For 9 crystals of space group Fm-3m that contain oxygen I give here the Debye temperature and electron–phonon coupling constant. The values come from my own calculations with PBEsol, run in the unnamed plane-wave code.

| crystal | elastic Debye temperature (K) | electron–phonon coupling λ |
|---|---|---|
| Y6Al2O | 344 | 0.343 |
| K2ZrRuO6 | 647 | 0.133 |
| Sc6In2O | 380 | 0.332 |
| Ba2TiTaO6 | 526 | 0.161 |
| K2NbRuO6 | 694 | 0.151 |
| Ba2HfTaO6 | 455 | 0.202 |
| Sc6Ga2O | 422 | 0.417 |
| Mg2Sc6O | 455 | 0.401 |
| Sc6Al2O | 494 | 0.356 |

The highest Debye temperature in the table belongs to K2NbRuO6 (694 K), the lowest to Y6Al2O (344 K). On the whole, the Debye temperature is lower where the electron–phonon coupling constant is larger. Compare Mg2Sc6O and Sc6In2O. Although the electron–phonon coupling constant of Mg2Sc6O (0.401) is larger than that of Sc6In2O (0.332), the Debye temperature of Mg2Sc6O (455 K) is higher than that of Sc6In2O (380 K). I also find the tendency broken by Sc6Ga2O and Y6Al2O. The electron–phonon coupling constant of Sc6Ga2O is larger, 0.417 compared with 0.343 for Y6Al2O, but its Debye temperature is higher, at 422 K against 344 K. In the series Sc6Al2O 494 K, Sc6Ga2O 422 K, Sc6In2O 380 K a single element is replaced by the next one down its group each time, and each replacement lowers the Debye temperature.